Here you will find 9 point defects in crystals that contain sulfur with their change in volume per atom and distance to the site's neighbours, each value calculated using PBEsol as implemented in VASP.

```
crystal,crystal structure,defect,change in volume (%),mean distance to neighbours (Å)
MgCd3S4,R3m,"Au-doped, cell of 32 atoms",-0.21,2.47
AlAgS2,I-42d,"Se-doped, cell of 32 atoms",0.93,2.50
ZnS,P6_3mc,5.56% Cl,2.11,2.52
Cd3SeS2,Cm,25% Bi,2.04,2.80
PbS2,Ibam,"Al-doped, +1% biaxial strain in the (100) plane, cell of 24 atoms",-0.57,2.80
Sn2Pb3Se3S2,Cm,"Sb-doped, cell of 30 atoms",-0.87,2.85
Sn2Pb3Se4S,R3m,25% P,-4.09,2.86
Sn2Pb3S5,C2/m,"Sb-doped, cell of 30 atoms",2.15,3.00
Pb7SeS6,R-3m,5.56% Br,1.22,3.16
```

The largest distance to the site's neighbours in the table belongs to Pb7SeS6 with 5.56% Br, at 3.16 Å. At the other end, Au-doped MgCd3S4 has the smallest distance to the site's neighbours, at 2.47 Å. There is no clear trend linking the distance to the site's neighbours to the change in volume per atom in this set. Although the distance to the site's neighbours of Sb-doped Sn2Pb3Se3S2 (2.85 Å) nearly matches that of Sn2Pb3Se4S with 25% P (2.86 Å), the change in volume per atom of Sb-doped Sn2Pb3Se3S2 is -0.87 %, well away from the -4.09 % of Sn2Pb3Se4S with 25% P.